**Band gap, elastic constant C11 and elastic constant C12 of crystals of space group R3**

Below are the band gap, elastic constant C11 and elastic constant C12 of 13 crystals of space group R3. None of these values is measured: each was calculated with PBEsol, using the unnamed plane-wave code.

| crystal | band gap (eV) | C11 (GPa) | C12 (GPa) |
|---|---|---|---|
| Mg2TiGeSe6 | 0.00 | 94.11 | 63.3 |
| Zn6Se5S | 1.39 | 107.70 | 50.9 |
| Li7BiO6 | 2.19 | 143.63 | 49.8 |
| Li7SbO6 | 3.75 | 158.67 | 57.7 |
| ScFeBi2O6 | 0.87 | 216.43 | 123.6 |
| ScAlBi2O6 | 1.79 | 267.27 | 147.4 |
| TaWMoAs3 | 0.00 | 281.38 | 117.3 |
| MgTiZnSnO6 | 2.78 | 290.79 | 136.8 |
| LaSc2GaO6 | 4.36 | 294.51 | 147.1 |
| TaWMoP3 | 0.00 | 345.20 | 134.9 |
| Ti2AlCuO6 | 1.05 | 353.13 | 189.6 |
| HfZn2SiO6 | 3.44 | 413.05 | 175.5 |
| TaWMoN3 | 0.00 | 656.55 | 199.6 |

The elastic constant C11 ranges from 94.11 GPa for Mg2TiGeSe6 to 656.55 GPa for TaWMoN3. As the elastic constant C11 becomes higher, the elastic constant C12 mostly becomes higher too, with some exceptions. Compare TaWMoP3 with ScAlBi2O6: TaWMoP3 has the higher elastic constant C11 (345.20 GPa against 267.27 GPa) but the lower elastic constant C12 (134.9 GPa against 147.4 GPa). The mean elastic constant C11 is 427.71 GPa among the 3 crystals that contain molybdenum and 233.93 GPa among the remainder.